Mean nearest-neighbour distance and density of states near the Fermi level across crystals of space group Cmmm

Using CP2K with LDA, we obtained the mean nearest-neighbour distance and density of states near the Fermi level of 8 crystals of space group Cmmm, listed in the table below.

| crystal | mean nearest-neighbour distance (Å) | DOS within 0.2 eV of the Fermi level (states/eV per atom) |
|---|---|---|
| Al4Sb3As | 2.86 | 0.445 |
| Al3Ag | 2.81 | 0.346 |
| CaGe2 | 2.63 | 0.351 |
| Zr4CN3 | 2.27 | 0.273 |
| ZrMo3N4 | 2.14 | 0.564 |
| Ti4CN3 | 2.09 | 0.344 |
| SiPbN2F2 | 1.89 | 0.391 |
| TiSiN2F2 | 1.88 | 0.412 |

Sorting the crystals by density of states near the Fermi level gives no recognizable pattern in the mean nearest-neighbour distance.